The table lists the volume per atom and band gap of 17 crystals that contain magnesium, calculated with r2SCAN in VASP. Calculations of this sort leave open whether all these crystals can be made. Some have so far existed only on paper.

| crystal | volume per atom (Å³) | band gap (eV) |
|---|---|---|
| Mg2AuAs (Heusler) | 18.48 | 0.000 |
| LiMgPdSn (P4_222) | 17.15 | 0.000 |
| MgZnIN (R3m) | 17.09 | 0.000 |
| MgCdSn8Se10 (P3m1) | 32.32 | 0.000 |
| MgCuSb (half-Heusler) | 19.73 | 0.000 |
| Mg6SbAs3 (R-3m) | 24.57 | 0.165 |
| MgCu2GeSe4 (I-4) | 22.62 | 0.521 |
| BaMg2Sb2 (I4/mmm) | 30.97 | 0.730 |
| Mg2Zn2Cd4Te5Se3 (Pm) | 30.55 | 1.201 |
| Mg2Cd3TeS4 (I-4m2) | 25.97 | 1.333 |
| MgSnAsP (I2_12_12_1) | 26.23 | 1.367 |
| MgBeGe2P4 (I-4) | 19.69 | 1.489 |
| MgZn5O6 (C222) | 11.85 | 1.566 |
| MgZnCd4S6 (P3m1) | 23.97 | 1.884 |
| Mg4ZnCdTe6 (Cm) | 33.11 | 2.342 |
| MgZn2Se2S (Imm2) | 22.70 | 2.363 |
| Mg3Zn2O5 (Immm) | 9.46 | 3.381 |

Mg4ZnCdTe6 has the largest volume per atom in the table (33.11 Å³) and Mg3Zn2O5 the smallest (9.46 Å³). No clear link between the band gap and the volume per atom can be seen here. Mg4ZnCdTe6 (2.342 eV) and MgZn2Se2S (2.363 eV) are close in band gap. Their volumes per atom, 33.11 Å³ and 22.70 Å³, are not.